### Lattice parameter b and volume per atom across crystals of space group Imm2 that contain oxygen

Let's look at 8 crystals of space group Imm2 that contain oxygen. We use the unnamed code with LDA to calculate their lattice parameter b and volume per atom, and the table sums them up. A calculation like this does not settle whether all these crystals can be made. Some of them exist only on paper.

| crystal | b (Å) | volume per atom (Å³) |
|---|---|---|
| BaRu2PbO6 | 7.76 | 12.0 |
| BaSrRu2O6 | 7.78 | 11.9 |
| BaCaRu2O6 | 7.66 | 11.6 |
| ZrTiV2O8 | 6.51 | 10.3 |
| HfTiV2O8 | 6.50 | 10.2 |
| TiNbV2O8 | 6.49 | 10.1 |
| TiV2RuO8 | 6.48 | 9.7 |
| ZrSiGe2O8 | 6.35 | 9.6 |

If we compare any two crystals, the one with the larger lattice parameter b most often has the larger volume per atom as well. BaSrRu2O6 breaks this: its lattice parameter b is 7.78 Å against 7.76 Å for BaRu2PbO6, so it has the larger lattice parameter b, yet its volume per atom of 11.9 Å³ is smaller than the 12.0 Å³ of BaRu2PbO6.